In the table, 6 crystals of space group P6_3mc are listed together with their minimum direct gaps, obtained from PBEsol calculations performed in GPAW 26.7.0. The geometries were taken from an earlier relaxation with r2SCAN. Mean atomic masses were derived from the formulas and are not outputs of the calculations.

| crystal | mean atomic mass (u) | minimum direct gap (eV) |
|---|---|---|
| SiC | 20.0 | 3.3 |
| MgS | 28.2 | 3.2 |
| NaSnP | 57.6 | 1.0 |
| HfSiC2 | 57.6 | 1.1 |
| SnC | 65.4 | 1.0 |
| ZnHgS2 | 82.5 | 0.3 |

An inverse relation between mean atomic mass and minimum direct gap is observed: a higher mean atomic mass mostly goes with a smaller minimum direct gap. The smallest minimum direct gap was calculated for ZnHgS2, 0.3 eV, whereas SiC reaches the largest minimum direct gap in the set, 3.3 eV.